Crystals of space group Pm that contain nitrogen and their calculated lattice parameters b

For 14 crystals of space group Pm that contain nitrogen, the table gives the lattice parameters b. These are calculated values, obtained with PET-MAD-S 1.6+D3(BJ) in UPET. The mean atomic mass is fixed by the composition, so it is given here without any calculation.

```
crystal       b (Å)  mean atomic mass (u)
ScAlB2N4     2.8882                    19
ScAl3N4      3.1905                    23
AlInB6P4N4   3.0192                    24
GaAl3N4      3.1157                    26
ZrSi4GeN8    3.0040                    28
HfSi4GeN8    2.9976                    34
Si3GeSn2N8   3.0822                    36
HfSi3Ge2N8   3.0344                    37
HfSi3GeSnN8  3.0840                    40
YAl2Ga4InN8  3.2601                    41
Y3AlGa3InN8  3.4484                    46
YAlGa3In3N8  3.3654                    49
AlGa3In4N8   3.3298                    50
GeSn5N8      3.3698                    56
```

On the whole, the lattice parameter b is larger where the mean atomic mass is higher, although this is a tendency and not a strict rule. HfSi4GeN8 and ScAl3N4 go against this. Although HfSi4GeN8 has the higher mean atomic mass of the two (34 u and 23 u), its lattice parameter b of 2.9976 Å is smaller than the 3.1905 Å of ScAl3N4. The mean lattice parameter b is 3.3580 Å for the 3 crystals that contain yttrium and 3.1014 Å for all the others. Of all the crystals in the table, Y3AlGa3InN8 has the largest lattice parameter b, 3.4484 Å, and ScAlB2N4 the smallest, 2.8882 Å.